**Electron affinity, ionisation energy and minimum direct gap of films that contain cadmium**

The entries in the table are the electron affinity, ionisation energy and minimum direct gap of 9 films that contain cadmium, computed with PBEsol in VASP 6.6.1. The atomic positions and cell shapes had already been relaxed with PBE before the present calculations.

<table>
<tr><th>crystal</th><th>crystal structure</th><th>film</th><th>electron affinity (eV)</th><th>ionisation energy (eV)</th><th>minimum direct gap (eV)</th></tr>
<tr><td>ZnCdO2(11-20)</td><td>R3m</td><td>6.9 Å</td><td>4.919</td><td>5.8</td><td>0.88</td></tr>
<tr><td>CdS(10-10)</td><td>P6_3mc</td><td>10.9 Å</td><td>4.679</td><td>5.8</td><td>1.13</td></tr>
<tr><td>CdHgTeS(11-20)</td><td>R3m</td><td>8.9 Å</td><td>4.509</td><td>5.5</td><td>0.95</td></tr>
<tr><td>MgZnCdO3(11-20)</td><td>P3m1</td><td>10.1 Å</td><td>4.502</td><td>5.5</td><td>1.05</td></tr>
<tr><td>Cd5Te2Se2S(11-20)</td><td>R3m</td><td>8.9 Å</td><td>4.318</td><td>5.6</td><td>1.28</td></tr>
<tr><td>CdHgTeSe(11-20)</td><td>–</td><td>9 Å, Te at the surface</td><td>4.272</td><td>5.4</td><td>1.13</td></tr>
<tr><td>CdHgSeS(11-20)</td><td>P3m1</td><td>4.3 Å</td><td>4.033</td><td>5.8</td><td>1.80</td></tr>
<tr><td>ZnCd2Se3(100)</td><td>I-4m2</td><td>4.3 Å</td><td>3.829</td><td>5.7</td><td>1.92</td></tr>
<tr><td>Zn4CdTe5(100)</td><td>I-4m2</td><td>8.9 Å</td><td>3.709</td><td>5.2</td><td>1.53</td></tr>
</table>

As a rule, though not always, a crystal with a larger electron affinity has a smaller minimum direct gap. An exception is found in CdS(10-10) and MgZnCdO3(11-20), where the crystal with the larger electron affinity, CdS(10-10) (4.679 eV against 4.502 eV), has the larger minimum direct gap, 1.13 eV against 1.05 eV. The minimum direct gap ranges from 0.88 eV for ZnCdO2(11-20) to 1.92 eV for ZnCd2Se3(100).